## The ionisation energy, electron affinity and band gap of films that contain cadmium

Calculated ionisation energy, electron affinity and band gap are given for 7 films that contain cadmium. The calculations were done with AM05 in SIESTA. For the structures, an earlier relaxation with PBE was used.

| crystal | crystal structure | film | ionisation energy (eV) | electron affinity (eV) | band gap (eV) |
|---|---|---|---|---|---|
| ZnCd2Te3(11-20) | P3m1 | 6.8 Å | 5.28 | 3.56 | 1.71 |
| CdTe(10-10) | wurtzite | 8.1 Å | 5.35 | 3.83 | 1.53 |
| CdHg4Se5(100) | I-4m2 | 8.9 Å | 5.49 | 4.58 | 0.91 |
| Cd4SeS3(11-20) | P3m1 | 6.4 Å | 5.99 | 3.87 | 2.12 |
| Mg4CdSe5(11-20) | R3m | 4.3 Å | 6.18 | 3.13 | 3.05 |
| MgCdSe2(11-20) | P3m1 | 4.3 Å | 6.19 | 3.34 | 2.85 |
| CdZnS2(11-20) | P3m1 | 4.0 Å | 6.31 | 3.32 | 2.99 |

In most cases, a larger band gap goes with a smaller electron affinity. Exceptions may occur. Cd4SeS3(11-20) is an exception. Its band gap is larger than that of ZnCd2Te3(11-20) (2.12 eV against 1.71 eV). Yet its electron affinity, 3.87 eV, is larger than that of ZnCd2Te3(11-20), 3.56 eV. At the top of the range in electron affinity stands CdHg4Se5(100), with 4.58 eV. At the bottom stands Mg4CdSe5(11-20), with 3.13 eV.